For 8 crystals of space group Pm-3m that contain oxygen, density and lattice parameter a were computed at the PBEsol level using the unnamed plane-wave code and are summarized in the table.

| crystal | density (g/cm³) | a (Å) |
|---|---|---|
| Sc4O | 3.600 | 4.4867 |
| VBe3O4 | 4.049 | 3.8760 |
| La3MgO | 5.911 | 5.0447 |
| Sr3PbO4 | 6.555 | 5.1335 |
| La3SnO | 7.369 | 4.9900 |
| Lu3MgO | 9.359 | 4.6460 |
| Hf4O | 13.753 | 4.4503 |
| WO | 14.445 | 4.0999 |

Lattice parameter a and density show no systematic correlation here.